Calculated ionisation energy and in-plane Young's modulus of sheets that contain gallium

Below are 9 sheets that contain gallium with their ionisation energy and in-plane Young's modulus. The values come from calculations with PBEsol, run in the unnamed code.

| crystal | ionisation energy (eV) | in-plane Young's modulus (N/m) |
|---|---|---|
| Li3Ga2InS6 | 6.92 | 36.9 |
| Ga6TeSe3S2 | 5.79 | 72.0 |
| ZnGa2S4 | 5.22 | 117.4 |
| GaInS2 | 6.36 | 66.9 |
| Ga2SeS | 6.02 | 77.2 |
| Li3ScGa2S6 | 6.93 | 18.8 |
| ZnGa2Se4 | 4.76 | 98.8 |
| ZnGa2O4 | 5.57 | 182.1 |
| GaSe | 5.85 | 71.8 |

Of these crystals, Li3ScGa2S6 has the highest ionisation energy, at 6.93 eV. ZnGa2Se4 has the lowest ionisation energy, at 4.76 eV. Where the ionisation energy is higher, the in-plane Young's modulus is mostly lower. ZnGa2O4 and ZnGa2Se4 go against this. The ionisation energy of ZnGa2O4 is higher, 5.57 eV against 4.76 eV. Yet its in-plane Young's modulus is higher, 182.1 N/m against 98.8 N/m. Of these crystals, 3 contain zinc. Their mean ionisation energy is 5.18 eV, against 6.31 eV for the others.